## Substitution energy and maximum gap near the Fermi level for point defects in crystals that contain calcium

For 9 point defects in crystals that contain calcium, the table shows substitution energy and maximum gap near the Fermi level. These are results of PBEsol calculations run in VASP 6.6.1.

```
crystal    crystal structure                      defect  substitution energy (eV)  max. gap near the Fermi level (eV)
Ca2ZnP2               I4/mmm  Na-doped, cell of 25 atoms                       2.2                               0.314
Ca4SiGe               P4/mmm   P-doped, cell of 24 atoms                      -1.0                               0.391
BaCaTi2O6               Amm2   F-doped, cell of 30 atoms                      -0.3                               1.958
CaMo2PbO8                I-4  Ta-doped, cell of 24 atoms                      -0.7                               1.994
CaH2                    Pnma  La-doped, cell of 24 atoms                       0.8                               2.275
CaLaAlO4                I4mm  Ge-doped, cell of 35 atoms                       5.4                               2.959
CaSiSnO5                C2/c  Nb-doped, cell of 32 atoms                       2.4                               3.001
CaCl2                   Pnnm  Se-doped, cell of 24 atoms                       3.2                               3.531
Ca2SiO4               I4/mmm   H-doped, cell of 35 atoms                       6.6                               4.144
```

Of the crystals listed, H-doped Ca2SiO4 has the highest substitution energy (6.6 eV). The lowest belongs to P-doped Ca4SiGe (-1.0 eV). On the whole, the substitution energy is higher where the maximum gap near the Fermi level is larger. Ta-doped CaMo2PbO8 goes against this. Its maximum gap near the Fermi level is larger than that of Na-doped Ca2ZnP2 (1.994 eV against 0.314 eV), yet its substitution energy is lower (-0.7 eV against 2.2 eV). Only neutral defects are considered. Atoms added or removed are exchanged with the pure elements.